### Table of minimum direct gaps for crystals that contain oxygen

This table contains calculated minimum direct gaps for 12 crystals that contain oxygen. Method: AM05. Code: SIESTA. Structures: relaxed with PBEsol prior to these calculations. The column of mean atomic mass is obtained directly from the composition.

```
crystal,minimum direct gap (eV),mean atomic mass (u)
ZrTiPb2O6 (Fm-3m),2.453,64.95
ZrHf2SiO8 (Amm2),3.515,50.36
SiO2 (C2/c),5.952,20.03
Ba2ZrTiO6 (Fm-3m),2.292,50.97
Ga2O3 (R-3c),2.921,37.49
CaHfAl2O6 (R32),3.877,36.85
BeO (wurtzite),7.510,12.51
ZrHf2GeO8 (Pmm2),1.060,54.07
Mg2HfSiO6 (Cc),4.919,35.12
HfTiO4 (P2_1),2.536,48.39
KYHf2O6 (I-42m),4.139,58.10
Zr2Hf2TiO10 (R-3m),2.113,49.82
```

Crystals with a larger minimum direct gap tend to have a lower mean atomic mass. An exception is KYHf2O6: its minimum direct gap is larger than that of HfTiO4 (4.139 eV against 2.536 eV), yet its mean atomic mass is higher (58.10 u against 48.39 u). A further exception is ZrTiPb2O6. Its minimum direct gap of 2.453 eV is larger than the 1.060 eV of ZrHf2GeO8, yet its mean atomic mass of 64.95 u is higher than the 54.07 u of ZrHf2GeO8.